**Band gaps in crystals that contain tantalum**

For this comparison I took 10 crystals that contain tantalum and calculated their band gaps with mBJ, using VASP. I used crystal structures that had already been relaxed with r2SCAN. I include the mean atomic mass for reference. It depends only on the formula.

```
crystal           mean atomic mass (u)  band gap (eV)
Ta3NbN4 (C2)                        86          0.741
ScTaPb2O6 (Amm2)                    74          3.739
LaTaO4 (P-4m2)                      64          3.383
Sr3Ta2O8 (R-3m)                     58          6.235
LuYTaNbO8 (P2)                      55          4.331
LaTa2AlO8 (Cm)                      55          4.417
TaAsO4 (P-4m2)                      53          1.315
LaYTaNbO8 (P2)                      52          4.255
TaAlO4 (C2/m)                       45          5.400
TaNbAl2O8 (Cmmm)                    38          2.658
```

Of all the crystals in the table, Sr3Ta2O8 has the largest band gap, 6.235 eV. The smallest band gap, 0.741 eV, belongs to Ta3NbN4. In this table I find no clear connection between the mean atomic mass and the band gap. With a mean atomic mass of 53 u for TaAsO4 and 52 u for LaYTaNbO8, the two are nearly alike in that respect. Their band gaps, 1.315 eV and 4.255 eV, are not.